Calculated values of the ionisation energy, band gap and electron affinity are presented for 12 films with (010) faces. The calculations were carried out with VASP at the PBEsol level.

```json
[
  {"crystal": "Ge2N2O(010)", "crystal structure": "Cc", "film": "10.8 Å", "ionisation energy (eV)": 6.659, "band gap (eV)": 1.917, "electron affinity (eV)": 4.74},
  {"crystal": "GaInN2(010)", "crystal structure": "Pmc2_1", "film": "11.7 Å", "ionisation energy (eV)": 5.156, "band gap (eV)": 0.525, "electron affinity (eV)": 4.63},
  {"crystal": "CdBiS2Br(010)", "crystal structure": "C2/m", "film": "6.0 Å", "ionisation energy (eV)": 5.554, "band gap (eV)": 0.962, "electron affinity (eV)": 4.59},
  {"crystal": "Al5SbAs2P2(010)", "crystal structure": "Imm2", "film": "8.1 Å", "ionisation energy (eV)": 4.937, "band gap (eV)": 0.553, "electron affinity (eV)": 4.38},
  {"crystal": "MgGeAs2(010)", "crystal structure": "Pna2_1", "film": "12.6 Å", "ionisation energy (eV)": 5.200, "band gap (eV)": 1.037, "electron affinity (eV)": 4.16},
  {"crystal": "Bi3SbTe5Se(010)", "crystal structure": "Cm", "film": "6.5 Å", "ionisation energy (eV)": 4.854, "band gap (eV)": 0.707, "electron affinity (eV)": 4.15},
  {"crystal": "AlGa2In2As5(010)", "crystal structure": "Cm", "film": "8.2 Å", "ionisation energy (eV)": 5.061, "band gap (eV)": 1.092, "electron affinity (eV)": 3.97},
  {"crystal": "Zn2SeS(010)", "crystal structure": "Pmc2_1", "film": "13.4 Å", "ionisation energy (eV)": 5.643, "band gap (eV)": 1.698, "electron affinity (eV)": 3.95},
  {"crystal": "LiGaS2(010)", "crystal structure": "Pna2_1", "film": "7.9 Å", "ionisation energy (eV)": 6.366, "band gap (eV)": 2.895, "electron affinity (eV)": 3.47},
  {"crystal": "Mg2SeS(010)", "crystal structure": "Pmmn", "film": "5.3 Å", "ionisation energy (eV)": 5.320, "band gap (eV)": 2.421, "electron affinity (eV)": 2.90},
  {"crystal": "Mg2ZnO3(010)", "crystal structure": "Immm", "film": "8.5 Å", "ionisation energy (eV)": 5.033, "band gap (eV)": 2.484, "electron affinity (eV)": 2.55},
  {"crystal": "ZrHfO4(010)", "crystal structure": "–", "film": "7 Å, O at the surface", "ionisation energy (eV)": 5.854, "band gap (eV)": 3.503, "electron affinity (eV)": 2.35}
]
```

On the whole, the data show an inverse tendency, with a smaller electron affinity mostly found alongside a larger band gap. One exception is Ge2N2O(010) relative to Bi3SbTe5Se(010). The band gap is 1.917 eV for Ge2N2O(010) and 0.707 eV for Bi3SbTe5Se(010), but the electron affinity of Ge2N2O(010), 4.74 eV, is larger than the 4.15 eV of Bi3SbTe5Se(010).